## Computed maximum gap near the Fermi level, distance to the site's neighbours and change in volume per atom for a set of point defects in crystals that contain aluminium

This table summarises the maximum gap near the Fermi level, distance to the site's neighbours and change in volume per atom of 8 point defects in crystals that contain aluminium. Each value comes from an HSE06 calculation run in the unnamed plane-wave code.

| crystal | crystal structure | defect | max. gap near the Fermi level (eV) | mean distance to neighbours (Å) | change in volume (%) |
|---|---|---|---|---|---|
| Sr2TaAlO6 | Fm-3m | S-doped, cell of 40 atoms | 4.604 | 2.26 | 4.1 |
| NbAlO4 | C2/m | Cd-doped, cell of 36 atoms | 3.168 | 2.19 | 4.3 |
| AlAgO2 | P6_3/mmc | Co-doped, cell of 32 atoms | 2.792 | 1.92 | -0.2 |
| AlAgS2 | P3m1 | 5.56% Te | 2.371 | 2.61 | 2.8 |
| BaAl2Se2S2 | Cccm | P-doped, cell of 28 atoms | 2.205 | 2.36 | 0.4 |
| AlGaCu2S4 | I-42m | 10% Zn | 1.948 | 2.35 | 1.7 |
| Al2Ru | Fddd | Fe-doped, cell of 48 atoms | 0.626 | 2.60 | -0.5 |
| Al6C3N2 | R-3m | Ga-doped, cell of 44 atoms | 0.329 | 1.93 | 0.3 |

The maximum gap near the Fermi level ranges from 0.329 eV for Ga-doped Al6C3N2 to 4.604 eV for S-doped Sr2TaAlO6. Sorting the table by change in volume per atom shows the maximum gap near the Fermi level generally increasing as well, with some exceptions. For AlGaCu2S4 with 10% Zn and Co-doped AlAgO2 the pattern is reversed: AlGaCu2S4 with 10% Zn has the larger change in volume per atom (1.7 % vs -0.2 %) but the smaller maximum gap near the Fermi level (1.948 eV vs 2.792 eV).